Each row is one of 8 point defects in crystals that contain nitrogen. The columns give maximum shift of a host atom, outward shift of the neighbours and defect formation energy. Every value was calculated with PET-OMat-S, using UPET 0.3.1.

| crystal | crystal structure | defect | max. shift of a host atom (Å) | mean outward shift of neighbours (Å) | defect formation energy (eV) |
|---|---|---|---|---|---|
| TiMoN2 | P3m1 | Mo vacancy (site 2 of 2), cell of 31 atoms | 0.15 | 0.041 | 1.37 |
| GaAlN2 | P-4m2 | N vacancy (next to 4 Ga), cell of 31 atoms | 0.05 | -0.051 | 2.64 |
| Ta5NbN6 | Pmm2 | Nb-on-Ta antisite (site 1 of 3), cell of 24 atoms | 0.01 | 0.014 | 0.09 |
| HfMoN2 | P-6m2 | Hf vacancy, cell of 35 atoms | 0.08 | 0.067 | -0.03 |
| Fe8CN | Fm-3m | C-on-N antisite, cell of 40 atoms | 0.01 | 0.002 | 0.86 |
| Ta2NbN3 | P-6 | Nb vacancy, cell of 35 atoms | 0.09 | 0.066 | 2.91 |
| TaWMo2N4 | P2/m | W-on-Mo antisite (site 1 of 2), cell of 32 atoms | 0.01 | -0.011 | 0.46 |
| Ga2B3N5 | Cm | N vacancy (site 5 of 5), cell of 29 atoms | 0.40 | 0.209 | 3.66 |

Sorting by maximum shift of a host atom roughly sorts by outward shift of the neighbours too. The crystals with a larger maximum shift of a host atom mostly show a larger outward shift of the neighbours. The Mo vacancy in TiMoN2 and the Hf vacancy in HfMoN2 form an exception. The Mo vacancy in TiMoN2 has a larger maximum shift of a host atom (0.15 Å against 0.08 Å). Its outward shift of the neighbours is smaller all the same (0.041 Å against 0.067 Å). The outward shift of the neighbours spans from -0.051 Å for the N vacancy in GaAlN2 to 0.209 Å for the N vacancy in Ga2B3N5. The defects carry no charge. The energies assume atoms are exchanged with the pure elements.